The table below lists 8 crystals of space group F-43m with their volume per atom, maximum zone-centre phonon frequency without LO shift and formation energy. All values were calculated with PET-MAD-S 1.6 in UPET.

| crystal | volume per atom (Å³) | max. phonon at Γ, no LO shift (cm⁻¹) | formation energy (eV/atom) |
|---|---|---|---|
| Al5AgTe8 | 28.3 | 320 | −0.4575 |
| In5AuS8 | 22.8 | 361 | −0.7016 |
| Li2AuBi | 19.1 | 277 | −0.4708 |
| LiIn2Cu | 18.3 | 257 | −0.0361 |
| TiInAgPd | 17.1 | 223 | −0.1807 |
| TiAlAgPd | 15.7 | 280 | −0.2811 |
| TiGaAgPd | 15.6 | 225 | −0.2769 |
| InBSeF4 | 13.4 | 1046 | −2.1179 |

On the whole, a higher formation energy goes with a lower maximum zone-centre phonon frequency without LO shift in this table. Expect some exceptions. An example that breaks the pattern: Al5AgTe8 (formation energy −0.4575 eV/atom, maximum zone-centre phonon frequency without LO shift 320 cm⁻¹) and Li2AuBi (formation energy −0.4708 eV/atom, maximum zone-centre phonon frequency without LO shift 277 cm⁻¹). Although the formation energy of Al5AgTe8 is higher, its maximum zone-centre phonon frequency without LO shift is higher. The highest maximum zone-centre phonon frequency without LO shift in the table belongs to InBSeF4 (1046 cm⁻¹). The lowest maximum zone-centre phonon frequency without LO shift belongs to TiInAgPd (223 cm⁻¹). Whether all of these crystals can be made is not something these calculations answer. Some of them exist only on paper so far.